## Computed mean nearest-neighbour distance and density of crystals that contain nitrogen

For 8 crystals that contain nitrogen, the table gives the mean nearest-neighbour distance and density as calculated with PBE. The calculations were run in Quantum ESPRESSO. The mean atomic mass is given by the formula alone, so it is not a calculated result.

| crystal | structure | mean nearest-neighbour distance (Å) | density (g/cm³) | mean atomic mass (u) |
|---|---|---|---|---|
| Mg4N | Pm-3m | 2.39 | 2.145 | 22 |
| SrHgN | P4_2/mmc | 2.38 | 7.475 | 101 |
| ZrCrN2 | P-6m2 | 2.13 | 6.931 | 43 |
| TaVN2 | P-6 | 2.02 | 10.279 | 65 |
| Y3GaN4 | R-3m | 2.36 | 6.043 | 49 |
| MgGeN2 | Pna2_1 | 1.93 | 4.288 | 31 |
| Al3In5N8 | P3m1 | 2.02 | 5.720 | 48 |
| Zr3Si3N8 | Pm | 1.83 | 4.089 | 34 |

The mean nearest-neighbour distance ranges from 1.83 Å for Zr3Si3N8 to 2.39 Å for Mg4N. I don't see a clear connection between the mean atomic mass and the mean nearest-neighbour distance in these results. Measured volumes are usually slightly smaller than those from PBE, so the calculated densities tend to be slightly low.